### Point defects in crystals that contain arsenic and their calculated substitution energy, distance to the site's neighbours and change in volume per atom

Gathered in the table are 15 point defects in crystals that contain arsenic, together with their substitution energy, distance to the site's neighbours and change in volume per atom as calculated with VASP using r2SCAN.

| crystal | crystal structure | defect | substitution energy (eV) | mean distance to neighbours (Å) | change in volume (%) |
|---|---|---|---|---|---|
| Zr2As3Se | P4mm | S-doped, cell of 24 atoms | -0.2 | 2.80 | -0.820 |
| SrPd2As2 | I4/mmm | Y-doped, cell of 25 atoms | -0.1 | 3.31 | -1.447 |
| In6SbAs5 | P3m1 | S-doped, cell of 36 atoms | 0.0 | 2.69 | 0.301 |
| Cu3AsS4 | P-43m | Ag-doped, cell of 32 atoms | 0.6 | 2.48 | 1.928 |
| AlGaSbAs | Pmm2 | Sn-doped, cell of 32 atoms | 1.2 | 2.75 | 2.021 |
| Ru4AsP | P4mm | Zn-doped, cell of 24 atoms | 1.2 | 2.62 | -0.540 |
| Al3BiSbAs | P3m1 | Pb-doped, cell of 24 atoms | 1.5 | 2.87 | 3.147 |
| Al3In2AsP4 | R3m | Sn-doped, cell of 40 atoms | 1.6 | 2.53 | -0.054 |
| AlInSbAs | R3m | Ge-doped, cell of 28 atoms | 1.6 | 2.67 | 0.929 |
| Al3As2P | I-4m2 | Be-doped, cell of 30 atoms | 1.6 | 2.28 | -1.652 |
| Al4Sb2AsP | R3m | Ge-doped, cell of 32 atoms | 1.8 | 2.56 | 0.555 |
| Al2In2AsP3 | Pm | Si-doped, cell of 32 atoms | 2.0 | 2.48 | -0.221 |
| Al3AsPN | Imm2 | Sn-doped, cell of 30 atoms | 2.3 | 2.50 | 1.839 |
| B5As2P3 | Imm2 | Se-doped, cell of 30 atoms | 2.5 | 2.12 | 1.316 |
| GaB2As3 | P3m1 | C-doped, cell of 24 atoms | 3.0 | 2.15 | -0.174 |

Of the crystals in the table, Pb-doped Al3BiSbAs has the largest change in volume per atom, at 3.147 %, while Be-doped Al3As2P has the smallest, at -1.652 %. No consistent connection between the change in volume per atom and the substitution energy emerges from these data. Those 5 crystals in the table that contain antimony show a mean change in volume per atom of 1.391 %, the rest one of 0.018 %.